Here are 7 crystals of space group I4/mmm that contain gold. Their mean nearest-neighbour distance and minimum optical phonon frequency were calculated with PBE in the unnamed plane-wave code. The mean atomic mass is not a computed result, it follows from the formula.

| crystal | mean nearest-neighbour distance (Å) | min. optical phonon at Γ (cm⁻¹) | mean atomic mass (u) |
|---|---|---|---|
| LiAuO | 2.0216 | 55.92 | 73.30 |
| Mn2Au | 2.7127 | 113.81 | 102.28 |
| Co2Au | 2.5060 | 99.84 | 104.95 |
| LaAu2Si2 | 2.6514 | 57.15 | 117.80 |
| Zr2Au | 2.9976 | 86.81 | 126.47 |
| In4Au | 3.1580 | 17.86 | 131.25 |
| CsAuI3 | 2.9894 | 17.92 | 142.12 |

In4Au has the largest mean nearest-neighbour distance (3.1580 Å), LiAuO the smallest (2.0216 Å). A larger mean nearest-neighbour distance usually goes with a higher mean atomic mass. One exception is Mn2Au. Its mean nearest-neighbour distance is larger than that of Co2Au (2.7127 Å vs 2.5060 Å), but its mean atomic mass is lower (102.28 u vs 104.95 u).